The table below lists the elastic constant C44, minimum optical phonon frequency, density and elastic constant C13 of 7 crystals that contain nickel. I calculate all values with PET-OMat-S in UPET.

| crystal | C44 (GPa) | min. optical phonon at Γ (cm⁻¹) | density (g/cm³) | C13 (GPa) |
|---|---|---|---|---|
| Al7Ni (P-6m2) | 2 | 21.3 | 3.321 | 60 |
| Cs4Ni3HgF12 (R-3m) | 13 | 48.2 | 5.280 | 30 |
| Mn2InNi4Sb (R-3m) | 28 | 56.3 | 8.739 | 81 |
| NiRu3Si4 (R3) | 66 | 117.9 | 7.727 | 126 |
| Co6Ni5Rh (P3m1) | 73 | 36.8 | 9.277 | 110 |
| TiNiCuW (P4mm) | 80 | 144.4 | 10.715 | 165 |
| FeCo2Ni (P4mm) | 112 | 134.7 | 8.746 | 131 |

TiNiCuW has the highest density in the table, 10.715 g/cm³, and Al7Ni the lowest, 3.321 g/cm³. As a rule, though not a strict one, a crystal with a higher density also has a higher elastic constant C44. Against this tendency, Mn2InNi4Sb has a higher density than NiRu3Si4 (8.739 g/cm³ against 7.727 g/cm³) and yet a lower elastic constant C44 (28 GPa against 66 GPa). Compare Mn2InNi4Sb and FeCo2Ni. Their density is nearly equal, 8.739 g/cm³ against 8.746 g/cm³, yet the elastic constant C44 is 28 GPa for the one and 112 GPa for the other.